Shear modulus and lattice parameter a in crystals of the Cu3Au type, calculated values

The table lists 8 crystals of the Cu3Au type. For each crystal it gives the shear modulus and lattice parameter a. All values were calculated with SevenNet-l3i5 in SevenNet.

```
crystal  shear modulus (GPa)   a (Å)
FeCo3                     74  3.5484
CaPb3                      7  4.9780
PtW3                      65  3.9977
NiIr3                    111  3.7921
Ag3Pt                     40  4.1030
CoPd3                     68  3.8733
ScIn3                     14  4.5363
Pt3Pb                     39  4.1346
```

NiIr3 has the highest shear modulus in the table, at 111 GPa. CaPb3 has the lowest, at 7 GPa. Crystals with a higher shear modulus mostly have a smaller lattice parameter a. This is a tendency, not a strict rule. NiIr3 and FeCo3 go against this tendency. NiIr3 has the higher shear modulus, 111 GPa against 74 GPa. Yet its lattice parameter a is larger, 3.7921 Å against 3.5484 Å.